Using VASP 6.6.1 and r2SCAN, we calculated the minimum direct gap, volume per atom, formation energy and effective electron mass of 14 crystals that contain hafnium, and the table that follows lists them for each crystal.

| crystal | minimum direct gap (eV) | volume per atom (Å³) | formation energy (eV/atom) | electron mass (mₑ) |
|---|---|---|---|---|
| CaHfN2 (I4_1/amd) | 0.53 | 12.861 | -1.764 | 0.183 |
| HfCd4SnO8 (P2/m) | 1.53 | 12.876 | -1.965 | 0.221 |
| Mg2HfTiO6 (Fm-3m) | 1.92 | 12.078 | -2.840 | 0.322 |
| ZrHfSn2O6 (Pmm2) | 2.28 | 14.234 | -2.683 | 0.331 |
| ZrHfSn2O6 (P4mm) | 2.40 | 14.238 | -2.683 | 0.332 |
| HfSnO3 (R3m) | 3.14 | 14.218 | -2.787 | 0.394 |
| Sr2HfPbO6 (C2/m) | 2.77 | 14.166 | -2.844 | 0.405 |
| SrCaHf2O6 (P4/mmm) | 4.66 | 13.652 | -3.654 | 0.497 |
| SrCaHf2O6 (Amm2) | 4.50 | 13.307 | -3.707 | 0.562 |
| BaCaHf2O6 (I4mm) | 4.27 | 14.098 | -3.678 | 0.607 |
| HfGeO4 (P321) | 4.55 | 21.335 | -2.606 | 0.623 |
| SrSc2HfO6 (P4/mmm) | 2.04 | 12.584 | -3.137 | 0.694 |
| SrHf2SnO6 (P4/mmm) | 3.47 | 13.826 | -3.181 | 0.850 |
| Ba2HfTiO6 (Amm2) | 3.44 | 13.809 | -3.601 | 2.886 |

Of all the crystals here, SrCaHf2O6 (P4/mmm) has the largest minimum direct gap (4.66 eV), while CaHfN2 has the smallest (0.53 eV). There is a general tendency in the table for the effective electron mass to increase as the minimum direct gap increases. Contrary to this tendency, SrCaHf2O6 (P4/mmm) has a larger minimum direct gap than Ba2HfTiO6 (4.66 eV against 3.44 eV), while its effective electron mass is smaller (0.497 mₑ against 2.886 mₑ). Likewise, the effective electron mass of HfSnO3, 0.394 mₑ, is smaller than that of SrSc2HfO6, 0.694 mₑ, even though the minimum direct gap of HfSnO3 is larger (3.14 eV versus 2.04 eV). In minimum direct gap, SrHf2SnO6 and Ba2HfTiO6 hardly differ (3.47 eV against 3.44 eV). In effective electron mass, however, they do: 0.850 mₑ for SrHf2SnO6, 2.886 mₑ for Ba2HfTiO6.